## Crystals of space group Pm: calculated volume per atom and maximum atomic spin moment

Calculations with PBE in the unnamed plane-wave code provided the volume per atom and maximum atomic spin moment of the 7 crystals of space group Pm listed here. The mean atomic mass is derived from the composition and does not depend on the calculations.

| crystal | mean atomic mass (u) | volume per atom (Å³) | max. spin moment of an atom (μB) |
|---|---|---|---|
| FeMoBiP | 98 | 17.019 | 1.247 |
| Mn2In3Rh2Sb | 98 | 18.337 | 3.307 |
| Fe3NiSbAs7 | 73 | 16.241 | 0.581 |
| Co10AgPd3 | 73 | 12.537 | 1.853 |
| LaGd3O6 | 71 | 15.014 | 6.780 |
| SrEuO2 | 68 | 16.884 | 6.592 |
| Co3RuSiGe | 63 | 11.838 | 0.634 |

In this table, the volume per atom and the maximum atomic spin moment show no clear relation. LaGd3O6 shows the largest maximum atomic spin moment in the table, 6.780 μB, while Fe3NiSbAs7 shows the smallest, 0.581 μB. A similar volume per atom does not imply a similar maximum atomic spin moment: FeMoBiP and SrEuO2 have 17.019 Å³ and 16.884 Å³ in the first, but 1.247 μB and 6.592 μB in the second.